Values of Young's modulus and elastic constant C12 in crystals of space group P4mm

This entry gives the calculated Young's modulus and elastic constant C12 for 17 crystals of space group P4mm, obtained with SevenNet-0 in SevenNet. Unlike the other columns, the mean atomic mass follows directly from the formula, not from the calculations.

| crystal | mean atomic mass (u) | Young's modulus (GPa) | C12 (GPa) |
|---|---|---|---|
| Al5CoNi3Cu | 43.3 | 98.1 | 134.74 |
| TiNbCr2C2 | 44.8 | 211.9 | 261.45 |
| ReMoO6 | 47.3 | 196.3 | 164.36 |
| Al5Ni3CuRu | 47.6 | 87.8 | 139.16 |
| Al5Ni3CuRh | 47.7 | 88.7 | 145.39 |
| Al3CoNiRu | 49.9 | 160.0 | 180.31 |
| TiTaCr2C2 | 59.5 | 219.4 | 259.00 |
| Co3Ni3Cu2 | 60.0 | 146.0 | 144.75 |
| Co2Ni3Cu3 | 60.6 | 137.0 | 120.29 |
| MnAlInCu | 65.1 | 49.9 | 72.46 |
| Co3Ni3Ru2 | 69.4 | 170.5 | 203.58 |
| BaHfFe2Si2 | 80.6 | 83.0 | 43.27 |
| TiAlCoIr | 81.5 | 142.6 | 195.90 |
| Mn3Ni2Pt3 | 108.4 | 104.4 | 189.46 |
| TaAlCoIr | 114.8 | 121.6 | 268.35 |
| Fe2Co3Cu2Pt7 | 127.2 | 159.0 | 139.84 |
| SrCaCr2Bi4 | 133.5 | 32.2 | 36.91 |

- The elastic constant C12 ranges from 36.91 GPa for SrCaCr2Bi4 to 268.35 GPa for TaAlCoIr.
- As a rule, the elastic constant C12 is higher where the Young's modulus is higher, with some exceptions.
- ReMoO6 runs against this trend. Its Young's modulus is higher than that of TaAlCoIr (196.3 GPa against 121.6 GPa), yet its elastic constant C12 is lower (164.36 GPa against 268.35 GPa).
- A further exception involves Fe2Co3Cu2Pt7 and Mn3Ni2Pt3: Fe2Co3Cu2Pt7 has the higher Young's modulus (159.0 GPa against 104.4 GPa), yet its elastic constant C12 of 139.84 GPa is lower than the 189.46 GPa of Mn3Ni2Pt3.
- A mean elastic constant C12 of 238.78 GPa holds for the 3 crystals that contain titanium, against 141.63 GPa for the rest.